# Estimated Vickers hardness, bulk modulus, Poisson's ratio and lattice parameter a for crystals of space group P31m that contain phosphorus

For 8 crystals of space group P31m that contain phosphorus I ran PET-OMat-S calculations in UPET. The table gives the resulting estimated Vickers hardness, bulk modulus, Poisson's ratio and lattice parameter a.

```
crystal        estimated Vickers hardness (GPa)  bulk modulus (GPa)  Poisson's ratio   a (Å)
B6AsP2N3                                     22               200.1            0.206  5.0656
Al2In3BSb3P3                                  5                58.2            0.266  7.2577
Ga6PN5                                       14               142.0            0.233  5.7713
GaIn5As3P3                                    4                53.9            0.271  7.3296
Al6P5N                                        8                92.3            0.270  6.4990
AlIn3B2Sb3P3                                  3                62.9            0.352  7.0378
Al2GaIn3As3P3                                 5                60.3            0.273  7.1341
AlGa2In3P6                                    6                66.7            0.263  7.0062
```

The lattice parameter a is largest for GaIn5As3P3, with 7.3296 Å, and smallest for B6AsP2N3, with 5.0656 Å. Ranking by lattice parameter a gives the reverse of the ranking by bulk modulus. I split the table: 5 crystals contain indium, with a mean lattice parameter a of 7.1531 Å. The rest have a mean of 5.7786 Å.